## Table of lattice parameter a, entropy at 298 K and minimum optical phonon frequency for crystals with the cubic Laves structure

Calculations with PET-OMAD-S in UPET 0.3.1 give the lattice parameter a, entropy at 298 K and minimum optical phonon frequency of 9 crystals with the cubic Laves structure. The table collects the results. The mean atomic mass depends only on the formula. It is therefore not an outcome of the calculations.

\begin{tabular}{lrrrr}
\hline
crystal & mean atomic mass (u) & a (Å) & entropy at 298 K (J/(K·mol of atoms)) & min. optical phonon at Γ (cm⁻¹) \\
\hline
ZrMo2 & 94.37 & 7.530 & 32 & 171.03 \\
YAl2 & 47.62 & 7.800 & 29 & 146.71 \\
ZrW2 & 152.97 & 7.582 & 34 & 140.15 \\
YNi2 & 68.76 & 7.068 & 34 & 126.79 \\
ScAl2 & 32.97 & 7.526 & 26 & 123.44 \\
LuNi2 & 97.45 & 6.982 & 36 & 106.99 \\
MgCu2 & 50.47 & 6.934 & 32 & 102.72 \\
NaAu2 & 138.98 & 7.796 & 45 & 52.05 \\
RbBi2 & 167.81 & 9.515 & 59 & 41.60 \\
\hline
\end{tabular}

The entropy at 298 K and the mean atomic mass tend to rise together. Where the entropy at 298 K is higher, the mean atomic mass is mostly higher too. Compare LuNi2 and ZrW2. The entropy at 298 K of LuNi2 is higher, at 36 J/(K·mol of atoms) against 34 J/(K·mol of atoms). Yet its mean atomic mass is lower: 97.45 u against 152.97 u. The entropy at 298 K reaches its maximum for RbBi2 and its minimum for ScAl2. The two values are 59 J/(K·mol of atoms) and 26 J/(K·mol of atoms).